You'll find 7 point defects in crystals that contain oxygen listed below together with their maximum gap near the Fermi level, defect formation energy and maximum shift of a host atom, each calculated with PBEsol+D3(BJ) using SIESTA.

\begin{tabular}{lrrrrr}
\hline
crystal & crystal structure & defect & max. gap near the Fermi level (eV) & defect formation energy (eV) & max. shift of a host atom (Å) \\
\hline
Li2O & antifluorite & Li vacancy, cell of 47 atoms & 5.2 & 4.021 & 0.20 \\
MgO & Pm-3n & H interstitial, cell of 25 atoms & 2.4 & 1.855 & 0.32 \\
La2Sn2O7 & Fd-3m & O vacancy (next to 4 La), cell of 43 atoms & 2.4 & 7.360 & 0.05 \\
LiO & P6\_3/mmc & O vacancy, cell of 31 atoms & 2.2 & 1.160 & 0.22 \\
Si3SnO8 & Cmmm & O vacancy (next to 3 Si), cell of 23 atoms & 2.2 & 6.676 & 0.10 \\
MgZnO2 & R3m & Zn vacancy, cell of 27 atoms & 2.0 & 6.605 & 0.19 \\
Zn5CdO6 & R3 & O vacancy (site 3 of 4), cell of 23 atoms & 1.3 & 4.288 & 0.36 \\
\hline
\end{tabular}

There is a general tendency for the maximum shift of a host atom to be smaller where the defect formation energy is higher. The trend breaks down for the O vacancy in Zn5CdO6 and the O vacancy in LiO. Although the O vacancy in Zn5CdO6 has the higher defect formation energy of the two (4.288 eV and 1.160 eV), its maximum shift of a host atom is larger than that of the O vacancy in LiO (0.36 Å and 0.22 Å). Of all the crystals here, the O vacancy in La2Sn2O7 has the highest defect formation energy (7.360 eV) and the O vacancy in LiO the lowest (1.160 eV).